Below are the volume per atom and minimum direct gap of 12 crystals that contain aluminium. All values come from calculations with PBEsol in Quantum ESPRESSO 7.5.

```
crystal     structure  volume per atom (Å³)  minimum direct gap (eV)
AlGa2P2N         Imm2                  16.6                      0.4
Ba2Al2HgO6       R-3m                  16.5                      0.9
Al2Os          I4/mmm                  13.8                      1.2
AlB3P4          P-4m2                  13.5                      0.4
AlIn4BN6         P3m1                  13.0                      0.1
AlIn2Cu3O6      P-3m1                  12.3                      1.1
Sr2NbAlO6      P4/mmm                  12.0                      1.1
Ca2NbAlO6      P4/mmm                  11.5                      1.7
Y2AlGa2N5        R-3m                  11.1                      1.5
Sc3Al2BN6        Amm2                  11.0                      1.3
AlGaB2N4          R3m                   8.4                      3.6
AlB4N5            R3m                   6.7                      3.8
```

Of the crystals in the table, AlB4N5 has the largest minimum direct gap (3.8 eV) and AlIn4BN6 has the smallest minimum direct gap (0.1 eV). Crystals with a larger volume per atom tend to have a smaller minimum direct gap, though not without exception. An exception can be seen in Ba2Al2HgO6 and AlIn4BN6. With a volume per atom of 16.5 Å³ against 13.0 Å³, Ba2Al2HgO6 has the larger volume per atom, and still its minimum direct gap is larger: 0.9 eV against 0.1 eV for AlIn4BN6. The tendency is broken once more by Ca2NbAlO6 and Sc3Al2BN6. For Ca2NbAlO6 we find a volume per atom of 11.5 Å³, and for Sc3Al2BN6 one of 11.0 Å³, so Ca2NbAlO6 has the larger volume per atom. Its minimum direct gap, however, is 1.7 eV and therefore larger than the 1.3 eV found for Sc3Al2BN6.